The following table holds results for 12 crystals of space group P4/mmm, namely their maximum atomic spin moments. These were computed with PBEsol in VASP. No calculation is involved in the mean atomic mass, which is obtained from the formula.

| crystal | max. spin moment of an atom (μB) | mean atomic mass (u) |
|---|---|---|
| Ba2ZrVO6 | 0.91 | 51.28 |
| VCrCN | 1.20 | 32.24 |
| MnAl4Co2Ni | 1.39 | 42.43 |
| Mg2MnFeO6 | 2.60 | 25.54 |
| Fe6NiGe | 2.37 | 58.30 |
| CrPt | 0.72 | 123.54 |
| EuZrSO2 | 6.62 | 61.45 |
| Ni8CN | 0.61 | 49.56 |
| ZnAlFe2Co4 | 2.69 | 54.97 |
| EuHfSO2 | 6.62 | 78.90 |
| Mn3BN3 | 2.79 | 31.09 |
| Al2Ni3 | 0.15 | 46.01 |

Knowing the maximum atomic spin moment of a crystal in this set says little about its mean atomic mass. If only the 4 crystals that contain oxygen are considered, the mean maximum atomic spin moment is 4.19 μB. The remaining crystals give a mean of 1.49 μB.